### Crystals of space group Cm that contain phosphorus: lattice parameters b

Here are 7 crystals of space group Cm that contain phosphorus together with their lattice parameters b. These values are calculated, not measured: the method is PBEsol, and the program is the unnamed code. The mean atomic mass listed here follows from the formula and does not depend on the calculations.

| crystal | b (Å) | mean atomic mass (u) |
|---|---|---|
| In6Bi2Sb3P | 4.58 | 125.26 |
| In6Sb3As2P | 4.43 | 102.92 |
| In6Sb3PN2 | 4.11 | 92.77 |
| GaIn2AsP2 | 4.09 | 72.71 |
| AlIn2AsP2 | 4.10 | 65.58 |
| In2BAsP2 | 3.78 | 62.89 |
| Ga2AsP | 3.92 | 61.34 |

The lattice parameter b ranges from 3.78 Å for In2BAsP2 up to 4.58 Å for In6Bi2Sb3P. As a rule, lattice parameter b and mean atomic mass move together in this table. A larger lattice parameter b tends to come with a higher mean atomic mass, though not in every case. A departure from this is found for AlIn2AsP2 and GaIn2AsP2. Although the lattice parameter b of AlIn2AsP2 is larger (4.10 Å versus 4.09 Å), its mean atomic mass is lower (65.58 u versus 72.71 u).